## Computed formation energy and volume per atom across crystals of space group I4/mmm

Each of the 13 crystals of space group I4/mmm in the table was calculated with PET-MAD-S 1.6 in UPET, and the columns give the resulting formation energy and volume per atom.

| crystal | formation energy (eV/atom) | volume per atom (Å³) |
|---|---|---|
| TaV6 | 0.01 | 14.229 |
| Ca3Br4F2 | -2.83 | 33.710 |
| Pb3SeS2 | -0.69 | 27.687 |
| SrLi2Ta2Se7 | -1.06 | 22.885 |
| V2Ga | -0.23 | 13.749 |
| LaCu2Si2 | -0.60 | 16.898 |
| MoN | -0.26 | 11.603 |
| Cs2RbI3 | -1.89 | 56.036 |
| Sn3PbTe2Se2 | -0.37 | 30.755 |
| Sn3Te2Se | -0.31 | 30.908 |
| TlCu2Se2 | -0.32 | 21.223 |
| NbAs2 | -0.38 | 16.894 |
| ZrTa2 | 0.08 | 19.837 |

As a tendency, volume per atom and formation energy move in opposite directions across these crystals. Against this tendency, Sn3Te2Se combines a larger volume per atom than LaCu2Si2 (30.908 Å³ against 16.898 Å³) with a formation energy that is higher (-0.31 eV/atom against -0.60 eV/atom). The volume per atom ranges from 11.603 Å³ for MoN to 56.036 Å³ for Cs2RbI3.